### Calculated entropy at 298 K, heat capacity at 300 K and shear modulus for crystals with the rock-salt structure that contain nitrogen

Here you find calculated entropy at 298 K, heat capacity at 300 K and shear modulus for 9 crystals with the rock-salt structure that contain nitrogen. The method is PET-OMAD-S, and the program is UPET.

| crystal | entropy at 298 K (J/(K·mol of atoms)) | isobaric heat capacity at 300 K (J/(K·mol of atoms)) | shear modulus (GPa) |
|---|---|---|---|
| LuN | 24.59 | 22 | 142 |
| InN | 24.11 | 22 | 100 |
| YN | 21.50 | 21 | 121 |
| GaN | 19.49 | 20 | 155 |
| ZrN | 19.30 | 20 | 134 |
| HfN | 22.26 | 20 | 160 |
| ScN | 14.85 | 19 | 162 |
| TiN | 15.40 | 18 | 166 |
| AlN | 10.42 | 16 | 222 |

AlN has the highest shear modulus in the table, with 222 GPa. InN has the lowest shear modulus, with 100 GPa. As a rule, a higher heat capacity at 300 K comes with a lower shear modulus. There may be exceptions. Not all crystals follow it. LuN has a higher heat capacity at 300 K than YN, 22 J/(K·mol of atoms) versus 21 J/(K·mol of atoms). Its shear modulus, however, is higher: 142 GPa versus 121 GPa. Going down a group gives this series: TiN 166 GPa, ZrN 134 GPa, HfN 160 GPa. The shear modulus shows no steady rise or fall.